# Calculated volume per atom and density of crystals of space group P-6m2 that contain hydrogen

Calculations with PBE in VASP 6.6.1 provided the volume per atom and density of 16 crystals of space group P-6m2 that contain hydrogen, which are summarized in the table below. The mean atomic mass requires no calculation of the crystal. It is obtained from the formula alone.

| crystal | volume per atom (Å³) | density (g/cm³) | mean atomic mass (u) |
|---|---|---|---|
| LiH5 | 5.0 | 0.7 | 2.00 |
| AlH4 | 9.1 | 1.1 | 6.20 |
| KH2Cl3 | 23.8 | 1.7 | 24.58 |
| Na2HF | 13.5 | 2.0 | 16.50 |
| BaH4 | 15.3 | 3.1 | 28.27 |
| ZnH4O3 | 7.3 | 3.3 | 14.68 |
| SnH5 | 9.8 | 3.5 | 20.62 |
| NaCuH2 | 10.0 | 3.7 | 22.14 |
| CuMoH6 | 8.4 | 4.1 | 20.69 |
| ZnH2 | 8.2 | 4.6 | 22.47 |
| MoH3 | 6.9 | 5.9 | 24.74 |
| Tl2SnH4 | 19.9 | 6.3 | 75.93 |
| Sn5H | 24.8 | 6.6 | 99.09 |
| Tl8H | 29.1 | 10.4 | 181.78 |
| Rh16H | 13.5 | 11.9 | 96.92 |
| Hf3H | 17.2 | 12.9 | 134.12 |

Among these crystals, Tl8H has the largest volume per atom (29.1 Å³), while LiH5 has the smallest (5.0 Å³). The volume per atom and the mean atomic mass tend to rise together: a larger volume per atom usually comes with a higher mean atomic mass. Against this trend, Na2HF has a larger volume per atom than MoH3 (13.5 Å³ versus 6.9 Å³), and still the mean atomic mass of Na2HF is lower: 16.50 u against 24.74 u.